The table lists substitution energy and maximum gap near the Fermi level for 14 point defects in crystals that contain tin, all calculated with r2SCAN in VASP.

| crystal | crystal structure | defect | substitution energy (eV) | max. gap near the Fermi level (eV) |
|---|---|---|---|---|
| Ge2SnO6 | C2/c | V-doped, cell of 36 atoms | -2.10 | 1.904 |
| ZnSnP2 | I-42d | Lu-doped, cell of 40 atoms | -0.83 | 1.383 |
| SiGeSnN4 | P2_1/m | Ce-doped, cell of 28 atoms | -2.66 | 1.311 |
| GeSn3O8 | C2/m | V-doped, cell of 48 atoms | -2.16 | 1.198 |
| BaAu2SnS4 | C222_1 | In-doped, cell of 32 atoms | 0.20 | 1.173 |
| SnS | Pnma | Se-doped, cell of 32 atoms | 0.11 | 1.163 |
| SnO2 | Pbcn | P-doped, cell of 24 atoms | 6.32 | 0.752 |
| PtSnSe4 | Imma | In-doped, cell of 24 atoms | 0.23 | 0.599 |
| SnPb4TeSe4 | Cm | Sb-doped, cell of 30 atoms | 1.81 | 0.492 |
| Cu4SnP10 | R3m | O-doped, cell of 30 atoms | -0.24 | 0.441 |
| Ge2SnTe3 | Cm | Bi-doped, cell of 24 atoms | 0.82 | 0.422 |
| Si2Sn | I-4m2 | Al-doped, cell of 30 atoms | 0.26 | 0.388 |
| Cu2ZnSnS4 | I-4 | Se-doped, cell of 32 atoms | 3.71 | 0.283 |
| ZnSnAs2 | I-42d | Se-doped, cell of 32 atoms | 0.20 | 0.228 |

- In most pairs of crystals, the one with the higher substitution energy had the smaller maximum gap near the Fermi level.
- P-doped SnO2 and Se-doped ZnSnAs2 did not fit the tendency. P-doped SnO2 had the higher substitution energy, 6.32 eV against 0.20 eV, and still the larger maximum gap near the Fermi level, 0.752 eV against 0.228 eV.
- Of the crystals listed, V-doped Ge2SnO6 had the largest maximum gap near the Fermi level, 1.904 eV, and Se-doped ZnSnAs2 the smallest maximum gap near the Fermi level, 0.228 eV.
- The 3 crystals that contain oxygen had a mean maximum gap near the Fermi level of 1.285 eV, the others one of 0.717 eV.

All defects were treated as neutral, with energies referred to atoms exchanged with the pure elements.